Longitudinal speed of sound, Young's modulus and volume per atom of crystals that contain beryllium

For 14 crystals that contain beryllium, SevenNet-0 calculations in SevenNet yield the longitudinal speed of sound, Young's modulus and volume per atom shown in the table.

```
crystal             longitudinal speed of sound (km/s)  Young's modulus (GPa)  volume per atom (Å³)
MgBe8CdCu2 (P-4m2)                                 6.2                  112.5                10.334
BePdF6 (R-3)                                       4.6                   74.9                11.042
BeNiPt2 (P4/mmm)                                   4.6                  141.8                12.779
Be3HgS4 (P3m1)                                     5.0                   83.1                17.001
ZnBeS2 (I-42d)                                     6.2                   98.6                17.121
RbNaBeF4 (P6_3)                                    3.7                   26.2                17.129
ZnBeS2 (P3m1)                                      6.1                   92.9                17.374
Be4Te3O (P-43m)                                    4.2                   57.9                17.491
Be7HgTe2S6 (P3m1)                                  4.9                   71.7                17.741
Zn2Be2SeS3 (P3m1)                                  5.6                   86.5                18.164
CsNaBeF4 (P6_3)                                    3.4                   25.2                18.657
BeWO4 (F-43m)                                      5.7                   68.3                20.710
BeTe (zinc blende)                                 4.0                   44.9                22.753
BeCu3Te4 (P-43m)                                   3.3                    9.8                24.720
```

In general, where the volume per atom is larger, the Young's modulus is lower. Compare Zn2Be2SeS3 and RbNaBeF4. The volume per atom of Zn2Be2SeS3 is larger, 18.164 Å³ against 17.129 Å³, yet its Young's modulus of 86.5 GPa is higher than the 26.2 GPa of RbNaBeF4.